The following data cover 14 crystals that contain lead. For each, the table gives the mean nearest-neighbour distance and degree of spin polarisation near the Fermi level, calculated with PBE in VASP.

<table>
<tr><th>crystal</th><th>mean nearest-neighbour distance (Å)</th><th>degree of spin polarisation (%)</th></tr>
<tr><td>VPbO3 (cubic perovskite)</td><td>2.1117</td><td>29.1</td></tr>
<tr><td>CaNbFePbO6 (F-43m)</td><td>2.1218</td><td>5.0</td></tr>
<tr><td>FePbO2 (P4/mmm)</td><td>2.1423</td><td>74.0</td></tr>
<tr><td>FePb2O3 (Immm)</td><td>2.1607</td><td>56.2</td></tr>
<tr><td>TiMoPb2O6 (Fm-3m)</td><td>2.1638</td><td>17.4</td></tr>
<tr><td>BaV2PbSe6 (P-6m2)</td><td>2.7020</td><td>72.9</td></tr>
<tr><td>Ru6GePb (P-6m2)</td><td>2.7254</td><td>6.4</td></tr>
<tr><td>Mn2GaAg4Pb (R-3m)</td><td>2.7630</td><td>22.9</td></tr>
<tr><td>VPd2Pb (Heusler)</td><td>2.8364</td><td>55.3</td></tr>
<tr><td>LaOs3Pb2 (P6/mmm)</td><td>2.8673</td><td>3.1</td></tr>
<tr><td>GdMnPb (P6_3/mmc)</td><td>2.9870</td><td>52.9</td></tr>
<tr><td>YCoPb5 (P4/mmm)</td><td>3.0358</td><td>25.7</td></tr>
<tr><td>PrAuPb (P6_3/mmc)</td><td>3.0425</td><td>76.4</td></tr>
<tr><td>NdSn2Pb (P4/mmm)</td><td>3.4110</td><td>69.7</td></tr>
</table>

The highest degree of spin polarisation near the Fermi level in the table belongs to PrAuPb (76.4 %). The lowest degree of spin polarisation near the Fermi level belongs to LaOs3Pb2 (3.1 %). Knowing the mean nearest-neighbour distance of a crystal here tells one little about its degree of spin polarisation near the Fermi level. VPbO3 and FePbO2 have nearly the same mean nearest-neighbour distance (2.1117 Å and 2.1423 Å), but clearly different degrees of spin polarisation near the Fermi level: 29.1 % and 74.0 %.